Computed longitudinal speed of sound, density of states near the Fermi level and volume per atom of crystals of space group P6/mmm

Using the unnamed code with PBEsol, we calculated the longitudinal speed of sound, density of states near the Fermi level and volume per atom of 13 crystals of space group P6/mmm. Here are the numbers.

```
crystal   longitudinal speed of sound (km/s)  DOS within 0.2 eV of the Fermi level (states/eV per atom)  volume per atom (Å³)
HfB2                                     7.2                                                        0.1                   9.7
ZrB2                                     9.6                                                        0.1                  10.1
Cu3W4                                    4.7                                                        0.8                  13.7
MgCu2                                    5.0                                                        0.3                  13.9
Al3Mo4                                   6.8                                                        0.6                  14.7
Al2Mo                                    6.8                                                        0.5                  14.9
Nb4Cu3                                   5.7                                                        0.9                  14.9
Ni3CuSn2                                 4.9                                                        0.5                  15.7
Ti4Al3                                   7.9                                                        0.6                  15.9
In2Ni3Sb                                 4.6                                                        0.7                  16.8
GaIr3Ge2                                 4.9                                                        0.5                  16.8
LiPt5                                    4.3                                                        0.7                  17.2
ThCu2                                    3.8                                                        0.7                  18.5
```

There is a tendency for a higher longitudinal speed of sound to come with a smaller volume per atom, with some exceptions. One exception is Ti4Al3 compared with Cu3W4: Ti4Al3 has the higher longitudinal speed of sound of the two (7.9 km/s against 4.7 km/s), yet its volume per atom is larger (15.9 Å³ against 13.7 Å³). The longitudinal speed of sound is highest for ZrB2 (9.6 km/s) and lowest for ThCu2 (3.8 km/s).